Below are 12 crystals of space group P4/mmm. For each one, VASP 6.6.1 calculations at the r2SCAN level give the formation energy and mean nearest-neighbour distance shown.

| crystal | formation energy (eV/atom) | mean nearest-neighbour distance (Å) |
|---|---|---|
| AgBiTe2 | -0.0732 | 3.1022 |
| CaYSbS | -1.8136 | 2.9988 |
| Ge4Te3Se | -0.0151 | 2.8980 |
| Sc2ZnGa | -0.5631 | 2.8875 |
| In2Rh | -0.4151 | 2.7475 |
| Al6CuPt | -0.3246 | 2.6714 |
| VWSi2Ge2 | -0.1280 | 2.5602 |
| Mg3Cu2P2S | -0.6495 | 2.5143 |
| Hf2NbPb3O9 | -2.6137 | 2.2016 |
| Sr2NbPbO6 | -2.5286 | 2.1965 |
| Ca2TaSbO6 | -2.4880 | 2.1890 |
| Ca2ZrTiO6 | -3.4118 | 2.1133 |

You can see a tendency for the mean nearest-neighbour distance to be larger where the formation energy is higher. Compare VWSi2Ge2 and CaYSbS: the formation energy is -0.1280 eV/atom for VWSi2Ge2 and -1.8136 eV/atom for CaYSbS, while the mean nearest-neighbour distance is 2.5602 Å and 2.9988 Å. So VWSi2Ge2 has the higher formation energy but a smaller mean nearest-neighbour distance. The formation energy is highest for Ge4Te3Se, at -0.0151 eV/atom, and lowest for Ca2ZrTiO6, at -3.4118 eV/atom. Split the table into the 4 crystals that contain oxygen and the rest. The mean formation energy is -2.7605 eV/atom in the first group and -0.4978 eV/atom in the second.